## Results for crystals of space group P-4m2: band gap, volume per atom and density

Calculated values of band gap, volume per atom and density follow for 11 crystals of space group P-4m2. Method: PW91. Program: GPAW. Mean atomic mass is taken from the formula rather than calculated.

```
crystal,mean atomic mass (u),band gap (eV),volume per atom (Å³),density (g/cm³)
Si2GeC,35.2,0.0,15.4,3.8
Si3Ge,39.2,0.4,21.2,3.1
InAlN2,42.5,1.1,13.1,5.4
Zn2SeS,60.4,1.5,21.7,4.6
AlInAs2,72.9,0.5,26.2,4.6
SiGe2Sn,73.0,0.0,25.6,4.7
In2AsN,79.6,0.0,21.9,6.0
Cd2SeS,84.0,0.7,27.6,5.0
In2SbAs,106.6,0.0,32.6,5.4
Cd2TeSe,107.8,0.4,32.5,5.5
Hf2Ni2SiPb,118.3,0.4,18.0,10.9
```

A higher density tends to go with a higher mean atomic mass, though not in every case. One exception: InAlN2 has a higher density than SiGe2Sn, 5.4 g/cm³ against 4.7 g/cm³, but a lower mean atomic mass, 42.5 u against 73.0 u. Why is SiGe2Sn less dense than InAlN2 when its atoms are heavier? They take up more room, at 25.6 Å³ per atom against 13.1 Å³. Density is mean atomic mass over volume per atom, and here the volume wins. The density ranges from 3.1 g/cm³ for Si3Ge to 10.9 g/cm³ for Hf2Ni2SiPb. Calculations with PW91 usually give band gaps below the measured ones.